Table of lattice parameter a, band gap and formation energy for crystals of space group I-42d that contain sulfur

Calculations with BEEF-vdW in VASP gave the lattice parameter a, band gap and formation energy of 8 crystals of space group I-42d that contain sulfur, which are collected in this table.

```
crystal   a (Å)  band gap (eV)  formation energy (eV/atom)
ScCuS2   5.4986            1.2                       −1.23
LiGaS2   5.5851            3.0                       −1.12
GaCuS2   5.4124            0.7                       −0.64
AgGaS2   5.8603            1.1                       −0.57
InAgS2   6.0069            0.5                       −0.48
GaAuS2   5.7680            0.0                       −0.39
CuBiS2   5.9049            0.4                       −0.25
TlAgS2   6.0462            0.0                       −0.17
```

Where the formation energy was higher, the lattice parameter a was usually larger too. GaCuS2 and ScCuS2 went against this. With a formation energy of −0.64 eV/atom, GaCuS2 exceeded ScCuS2, at −1.23 eV/atom, yet the lattice parameter a of GaCuS2 was 5.4124 Å and thus smaller than the 5.4986 Å of ScCuS2. Splitting the table into the 3 crystals that contain silver and the rest gave mean lattice parameters a of 5.9711 Å and 5.6338 Å.